Using the unnamed code at the HSE06 level, I obtained the density of states near the Fermi level and maximum atomic spin moment of 9 point defects in crystals that contain aluminium, as listed below.

```
crystal	crystal structure	defect	DOS within 0.4 eV of the Fermi level (states/eV per atom)	max. spin moment of an atom (μB)
TaAl3	I4/mmm	Fe-doped, cell of 36 atoms	0.164	3.44
AlPt	P2_13	12.5% Mn	0.167	4.22
AlNi3	Cu3Au type	Cu-doped, cell of 32 atoms	0.258	0.62
TaAlCo2	Heusler	Zr-doped, cell of 32 atoms	0.272	1.36
TiAlCu2	Heusler	12.5% V	0.281	2.48
AlFe3	Fm-3m	25% Pb	0.315	3.05
Al2Pt	antifluorite	Mn-doped, cell of 24 atoms	0.370	3.95
AlRu	CsCl type	Ir-doped, cell of 32 atoms	0.513	1.18
Nb4Al3	P6/mmm	Cr-doped, cell of 28 atoms	0.531	3.91
```

Among these crystals, the maximum atomic spin moment of AlPt with 12.5% Mn is largest, at 4.22 μB, while that of Cu-doped AlNi3 is smallest, at 0.62 μB. Sorting the crystals by density of states near the Fermi level does not bring their maximum atomic spin moment into any recognisable order.